### Crystals of space group P-4m2: calculated minimum direct gap, elastic constant C11, effective electron mass and elastic constant C33

This table gives the minimum direct gap, elastic constant C11, effective electron mass and elastic constant C33 of 11 crystals of space group P-4m2. Every value was computed with PBE using VASP.

```json
[
  {"crystal": "YInN2", "minimum direct gap (eV)": 1.386, "C11 (GPa)": 185.8, "electron mass (mₑ)": 0.21, "C33 (GPa)": 132},
  {"crystal": "Si3Ge", "minimum direct gap (eV)": 0.679, "C11 (GPa)": 169.7, "electron mass (mₑ)": 0.30, "C33 (GPa)": 141},
  {"crystal": "AlGaIn2P4", "minimum direct gap (eV)": 1.136, "C11 (GPa)": 128.2, "electron mass (mₑ)": 0.10, "C33 (GPa)": 104},
  {"crystal": "RbScZnN2", "minimum direct gap (eV)": 1.860, "C11 (GPa)": 121.2, "electron mass (mₑ)": 0.28, "C33 (GPa)": 82},
  {"crystal": "B2PN", "minimum direct gap (eV)": 0.477, "C11 (GPa)": 497.1, "electron mass (mₑ)": 0.29, "C33 (GPa)": 492},
  {"crystal": "Be2TeS", "minimum direct gap (eV)": 1.649, "C11 (GPa)": 146.8, "electron mass (mₑ)": 0.35, "C33 (GPa)": 118},
  {"crystal": "ZnCdSe2", "minimum direct gap (eV)": 0.685, "C11 (GPa)": 81.2, "electron mass (mₑ)": 0.07, "C33 (GPa)": 68},
  {"crystal": "AlInP2", "minimum direct gap (eV)": 1.571, "C11 (GPa)": 130.2, "electron mass (mₑ)": 0.16, "C33 (GPa)": 103},
  {"crystal": "Na2LiInP2", "minimum direct gap (eV)": 0.448, "C11 (GPa)": 86.9, "electron mass (mₑ)": 0.08, "C33 (GPa)": 74},
  {"crystal": "YGaN2", "minimum direct gap (eV)": 1.662, "C11 (GPa)": 208.8, "electron mass (mₑ)": 0.22, "C33 (GPa)": 161},
  {"crystal": "Al4AsP3", "minimum direct gap (eV)": 1.524, "C11 (GPa)": 148.2, "electron mass (mₑ)": 0.32, "C33 (GPa)": 119}
]
```

Crystals with a higher elastic constant C33 mostly have a higher elastic constant C11 as well, though not without exceptions. Si3Ge and YInN2 run against this tendency: Si3Ge has the higher elastic constant C33 of the two (141 GPa against 132 GPa), yet its elastic constant C11 is lower (169.7 GPa against 185.8 GPa). Values of elastic constant C33 range from 68 GPa for ZnCdSe2 up to 492 GPa for B2PN. The 4 crystals that contain nitrogen have a mean elastic constant C33 of 217 GPa, the others one of 104 GPa.